Crystals of space group P4/mmm that contain selenium: density and mean nearest-neighbour distance

The following table gives the density and mean nearest-neighbour distance for 9 crystals of space group P4/mmm that contain selenium. The values are results of PBEsol calculations run in GPAW. The mean atomic mass in the table is not a calculated result but follows directly from the chemical formula.

| crystal | density (g/cm³) | mean atomic mass (u) | mean nearest-neighbour distance (Å) |
|---|---|---|---|
| PtPb3TeSe3 | 9.4 | 147.65 | 2.92 |
| CuPbSe2 | 8.0 | 107.17 | 2.76 |
| YBiSe2 | 7.3 | 113.96 | 2.94 |
| AlPbAsSe | 6.9 | 97.02 | 2.83 |
| GeSn3Se4 | 6.2 | 93.08 | 2.87 |
| Sn4Se3S | 6.1 | 92.98 | 2.92 |
| AlSnAsSe | 5.7 | 74.90 | 2.79 |
| AlGeAsSe | 5.4 | 63.38 | 2.68 |
| MgZnSe2 | 5.3 | 61.91 | 2.68 |

As a rule, though not without exceptions, a higher mean atomic mass is accompanied by a larger mean nearest-neighbour distance. A counterexample is provided by CuPbSe2 and Sn4Se3S. The former has the higher mean atomic mass, 107.17 u as opposed to 92.98 u, but the smaller mean nearest-neighbour distance, 2.76 Å as opposed to 2.92 Å. The sequence AlGeAsSe 2.68 Å, AlSnAsSe 2.79 Å, AlPbAsSe 2.83 Å follows one element down its group while the other elements stay the same. Over this sequence the mean nearest-neighbour distance goes up at each step.